## Point defects in crystals that contain platinum: outward shift of the neighbours and maximum shift of a host atom

Each row of the table is one of 10 point defects in crystals that contain platinum. The columns give the outward shift of the neighbours and maximum shift of a host atom from PBE calculations. CP2K 2026.2 was used for all of them.

```
crystal   crystal structure                                                                  defect  mean outward shift of neighbours (Å)  max. shift of a host atom (Å)
KPt2Se3                R-3m                                            Se vacancy, cell of 23 atoms                                −0.160                          0.489
Pt2TeSe3                  –                       Se vacancy (site 1 of 3), sheet, cell of 23 atoms                                −0.092                          0.308
YPtBi          half-Heusler                                      Pt-on-Y antisite, cell of 24 atoms                                −0.078                          0.078
PtTeSe                P-3m1                                     Pt-on-Se antisite, cell of 24 atoms                                −0.077                          0.205
PtS                P4_2/mmc  Pt vacancy, −0.75% biaxial strain in the (001) plane, cell of 31 atoms                                −0.052                          0.166
NaPt2           cubic Laves                                            Na vacancy, cell of 23 atoms                                −0.027                          0.075
PtRu3            Cu3Au type                                     Ru-on-Pt antisite, cell of 32 atoms                                −0.023                          0.023
PtSnSeS3               Ima2              Se-on-S antisite (next to 2 Pt and 1 Sn), cell of 24 atoms                                 0.020                          0.043
PtTe2             CdI2 type                                            Pt vacancy, cell of 26 atoms                                 0.037                          0.055
PtSn2              fluorite                                     Sn-on-Pt antisite, cell of 24 atoms                                 0.153                          0.153
```

Of all crystals in the table, the Se vacancy in KPt2Se3 has the largest maximum shift of a host atom, at 0.489 Å. The smallest maximum shift of a host atom belongs to the Ru-on-Pt antisite in PtRu3, at 0.023 Å. A larger maximum shift of a host atom usually means a smaller outward shift of the neighbours in this table. The link is a tendency, not an exact one. An exception appears with the Sn-on-Pt antisite in PtSn2 and the Ru-on-Pt antisite in PtRu3. Of the two, the Sn-on-Pt antisite in PtSn2 has the larger maximum shift of a host atom: 0.153 Å versus 0.023 Å. Its outward shift of the neighbours, however, is larger: 0.153 Å versus −0.023 Å.